**Crystals of space group C222_1 that contain oxygen, with calculated shear modulus, band gap, bulk modulus and formation energy**

Calculated data: shear modulus, band gap, bulk modulus and formation energy of 6 crystals of space group C222_1 that contain oxygen. Method: PBEsol. Program: unnamed code.

```json
[
  {"crystal": "NaLiAl2O4", "shear modulus (GPa)": 43, "band gap (eV)": 4.056, "bulk modulus (GPa)": 84.92, "formation energy (eV/atom)": -2.65},
  {"crystal": "AlPO4", "shear modulus (GPa)": 28, "band gap (eV)": 5.540, "bulk modulus (GPa)": 11.37, "formation energy (eV/atom)": -2.68},
  {"crystal": "GaPO4", "shear modulus (GPa)": 24, "band gap (eV)": 4.558, "bulk modulus (GPa)": 17.08, "formation energy (eV/atom)": -2.17},
  {"crystal": "SnSiO4", "shear modulus (GPa)": 16, "band gap (eV)": 3.022, "bulk modulus (GPa)": 10.44, "formation energy (eV/atom)": -2.08},
  {"crystal": "SiGeO4", "shear modulus (GPa)": 30, "band gap (eV)": 4.333, "bulk modulus (GPa)": 17.41, "formation energy (eV/atom)": -2.24},
  {"crystal": "SiCO4", "shear modulus (GPa)": 64, "band gap (eV)": 6.464, "bulk modulus (GPa)": 53.91, "formation energy (eV/atom)": -1.90}
]
```

For formation energy, the top value is -1.90 eV/atom, for SiCO4. The bottom value is -2.68 eV/atom, for AlPO4. Formation energy says little about band gap in this set. No clear pattern shows.

Band gaps from PBEsol are usually smaller than measured ones.